Values of transverse speed of sound, Poisson's ratio, longitudinal speed of sound and mean nearest-neighbour distance are given for 15 crystals of four elements. All were obtained from SevenNet-0 calculations performed with SevenNet. Some of the crystals considered exist only on paper, and calculations of this type do not show whether all of them can be produced.

```
crystal               transverse speed of sound (km/s)  Poisson's ratio  longitudinal speed of sound (km/s)  mean nearest-neighbour distance (Å)
CaHf2PbO6 (Amm2)                                   2.7            0.283                                4.99                                2.128
Al3BSbAs3 (Ima2)                                   2.6            0.321                                5.11                                2.293
Zr2VRu3Si3 (Amm2)                                  2.5            0.385                                5.75                                2.533
La2AlRuO6 (P4/mmm)                                 2.8            0.366                                6.18                                2.066
Fe2Co3Ni2Pt7 (P4mm)                                2.0            0.365                                4.32                                2.631
ScAlIn2O6 (P-6m2)                                  3.4            0.335                                6.86                                2.023
Ni2PdIrGe4 (Pm)                                    1.6            0.410                                4.19                                2.412
Al3Ga2P4N (Cm)                                     3.3            0.326                                6.51                                2.205
Zr4Pt3RuSi4 (Pm)                                   2.2            0.379                                4.98                                2.577
Ti2Ta2NbIr5 (P4/mmm)                               1.6            0.422                                4.41                                2.766
Sr5Sb2PO12 (P-1)                                   3.0            0.299                                5.67                                2.024
ScAlBi2O6 (P-6m2)                                  2.4            0.379                                5.42                                2.064
La2Ti3MnO10 (I-4m2)                                3.3            0.311                                6.37                                1.998
CoNiRu2Si4 (Cmmm)                                  2.0            0.419                                5.44                                2.485
KLaSn2O6 (P4/mmm)                                  3.5            0.273                                6.21                                2.208
```

The mean nearest-neighbour distance ranges from 1.998 Å for La2Ti3MnO10 to 2.766 Å for Ti2Ta2NbIr5. In general, the mean nearest-neighbour distance is smaller where the transverse speed of sound is higher. Although KLaSn2O6 has a higher transverse speed of sound than Sr5Sb2PO12 (3.5 km/s and 3.0 km/s), its mean nearest-neighbour distance of 2.208 Å is larger than the 2.024 Å of Sr5Sb2PO12.